The table below gives surface energy and ionisation energy for 9 films that contain calcium, all calculated with r2SCAN using GPAW 26.7.0.

| crystal | crystal structure | film | surface energy (J/m²) | ionisation energy (eV) |
|---|---|---|---|---|
| Ca2PbO4(010) | Pbam | 9.7 Å | 1.22 | 5.305 |
| CaCd2P2(11-20) | P-3m1 | 8.6 Å | 0.84 | 4.476 |
| Ca2Si(111) | antifluorite | 16.6 Å | 0.55 | 2.883 |
| CaSiGe(11-20) | R3m | 9.7 Å | 1.02 | 3.235 |
| CaCl2(010) | Pnnm | 16.0 Å | 0.32 | 8.145 |
| CaH2(010) | Pnma | 5.3 Å | 0.74 | 4.739 |
| CaWO4(101) | I4_1/a | 9.5 Å | 0.70 | 6.347 |
| CaZnF4(001) | I4_1/a | 5.5 Å | 0.57 | 8.425 |
| Ba2CaMoO6(110) | Fm-3m | 8.8 Å | 1.07 | 5.294 |

Surface energy ranges from 0.32 J/m² for CaCl2(010) up to 1.22 J/m² for Ca2PbO4(010). Between surface energy and ionisation energy there is no clear pattern in this table. For the crystals that contain oxygen, 3 in all, the surface energy averages 1.00 J/m². For the remaining ones it averages 0.67 J/m².